We start from a table of 12 crystals of space group Cmmm. The columns give the maximum zone-centre phonon frequency without LO shift, formation energy and minimum optical phonon frequency, which were obtained from MACE-MPA-0 calculations run in MACE. Note the difference in kind here: the mean atomic mass comes from the formula alone, not from the calculations.

<table>
<tr><th>crystal</th><th>max. phonon at Γ, no LO shift (cm⁻¹)</th><th>formation energy (eV/atom)</th><th>mean atomic mass (u)</th><th>min. optical phonon at Γ (cm⁻¹)</th></tr>
<tr><td>Mg3GeO4</td><td>519.5</td><td>−2.22</td><td>26.19</td><td>−81</td></tr>
<tr><td>Ca3Ti2SnO9</td><td>840.7</td><td>−2.89</td><td>31.91</td><td>−152</td></tr>
<tr><td>Zr2TiPb3O9</td><td>792.9</td><td>−2.52</td><td>66.39</td><td>−137</td></tr>
<tr><td>Fe7Pt</td><td>268.8</td><td>−0.03</td><td>73.25</td><td>106</td></tr>
<tr><td>Cu5Pt</td><td>220.2</td><td>−0.09</td><td>85.47</td><td>113</td></tr>
<tr><td>InSbTe2O2</td><td>581.1</td><td>−0.74</td><td>87.30</td><td>−60</td></tr>
<tr><td>TaNb3O8</td><td>627.7</td><td>−2.65</td><td>48.97</td><td>42</td></tr>
<tr><td>BeAl2Ni3</td><td>448.1</td><td>−0.56</td><td>39.84</td><td>120</td></tr>
<tr><td>Sr3NbRu2O9</td><td>694.2</td><td>−2.29</td><td>46.79</td><td>−66</td></tr>
<tr><td>NbW3Si8</td><td>409.9</td><td>−0.40</td><td>72.43</td><td>113</td></tr>
<tr><td>LiTa2AgS6</td><td>389.6</td><td>−0.62</td><td>66.91</td><td>−169</td></tr>
<tr><td>Fe9NiSn2</td><td>234.2</td><td>0.11</td><td>66.56</td><td>59</td></tr>
</table>

In most rows, the maximum zone-centre phonon frequency without LO shift is lower when the formation energy is higher. This is a tendency rather than a strict rule. A departure from this is found for Zr2TiPb3O9 and TaNb3O8. Although the formation energy of Zr2TiPb3O9 is higher (−2.52 eV/atom versus −2.65 eV/atom), its maximum zone-centre phonon frequency without LO shift is higher (792.9 cm⁻¹ versus 627.7 cm⁻¹). If we pick out the 6 crystals that contain oxygen, their mean maximum zone-centre phonon frequency without LO shift is 676.0 cm⁻¹, compared with 328.5 cm⁻¹ for the remaining ones. Look at the signs in the phonon table. Any negative entry is how an imaginary frequency is written, and an imaginary frequency tells us the structure is not stable in this form.